Table of density of states near the Fermi level and work function for films that contain nitrogen

The table lists the density of states near the Fermi level and work function of 10 films that contain nitrogen, calculated with revPBE in SIESTA 5.4.2. The crystal structures used here had been relaxed beforehand with PBEsol.

```
crystal,crystal structure,film,DOS within 0.2 eV of the Fermi level (states/eV per atom),work function (eV)
Zr2AlN3(001),I4/mmm,13.3 Å,0.32,0.7
Sc2TiN3(110),–,"10 Å, Ti at the surface",0.39,3.1
Nb2N(10-10),P-31m,13.7 Å,0.63,3.2
HfWN2(11-20),P-6m2,8.8 Å,0.47,3.7
Hf4CN3(11-20),R-3m,8.0 Å,0.46,2.7
ScN(110),rock salt,4.7 Å,0.28,2.7
Ti3CN2(10-10),P-3m1,7.8 Å,0.40,3.4
Sc2TaN3(110),–,"10 Å, Ta at the surface",0.47,3.5
HfMoN2(11-20),P-6m2,7.3 Å,0.55,3.5
Ti2VC2N(110),I4mm,4.2 Å,0.47,3.2
```

A tendency is seen for the work function to be larger where the density of states near the Fermi level is higher. One deviation is found for Nb2N(10-10) and HfWN2(11-20). The density of states near the Fermi level is 0.63 states/eV per atom for Nb2N(10-10) and 0.47 states/eV per atom for HfWN2(11-20), while the work function is 3.2 eV and 3.7 eV, so the work function of Nb2N(10-10) is smaller despite its higher density of states near the Fermi level. At the upper end of the range of work function lies HfWN2(11-20) with 3.7 eV. At the lower end lies Zr2AlN3(001) with 0.7 eV.